This table contains calculated values of maximum atomic spin moment and maximum gap near the Fermi level for 11 vanadium-doped crystals that contain oxygen. All calculations were done in Quantum ESPRESSO 7.5 using PBE.

| crystal | crystal structure | defect | max. spin moment of an atom (μB) | max. gap near the Fermi level (eV) |
|---|---|---|---|---|
| SrCaW2O8 | I-4 | V-doped, cell of 24 atoms | 0.187 | 3.39 |
| SrZrO3 | cubic perovskite | V-doped, cell of 40 atoms | 0.769 | 1.71 |
| HfTiO4 | I-4m2 | V-doped, cell of 30 atoms | 0.709 | 1.41 |
| HfSi2SnO8 | I-4m2 | V-doped, cell of 48 atoms | 0.890 | 1.28 |
| HfSnO4 | I4_1/amd | V-doped, cell of 24 atoms | 0.786 | 1.11 |
| CsLiTeO4 | I-4 | V-doped, cell of 28 atoms | 0.216 | 2.51 |
| TiGeO4 | Cmmm | V-doped, cell of 24 atoms | 0.688 | 0.67 |
| Li4TiO4 | Cmcm | V-doped, cell of 36 atoms | 0.684 | 3.31 |
| Mn2CrO6 | – | V-doped, sheet, cell of 36 atoms | 2.546 | 0.53 |
| Ba2TiSnO6 | Pmm2 | V-doped, cell of 40 atoms | 0.666 | 1.62 |
| Zr2HfTiO8 | I-42m | V-doped, cell of 48 atoms | 0.723 | 2.27 |

For most crystals in the table, a larger maximum atomic spin moment corresponds to a smaller maximum gap near the Fermi level. One exception is V-doped SrZrO3. Its maximum atomic spin moment is larger than that of V-doped TiGeO4 (0.769 μB against 0.688 μB), but its maximum gap near the Fermi level, 1.71 eV, is larger than that of V-doped TiGeO4, 0.67 eV.

V-doped Zr2HfTiO8 and V-doped Ba2TiSnO6 also deviate from the trend: V-doped Zr2HfTiO8 has the larger maximum atomic spin moment (0.723 μB against 0.666 μB), but its maximum gap near the Fermi level is larger (2.27 eV against 1.62 eV). Of all crystals in the table, V-doped SrCaW2O8 has the largest maximum gap near the Fermi level, at 3.39 eV. V-doped Mn2CrO6 has the smallest, at 0.53 eV.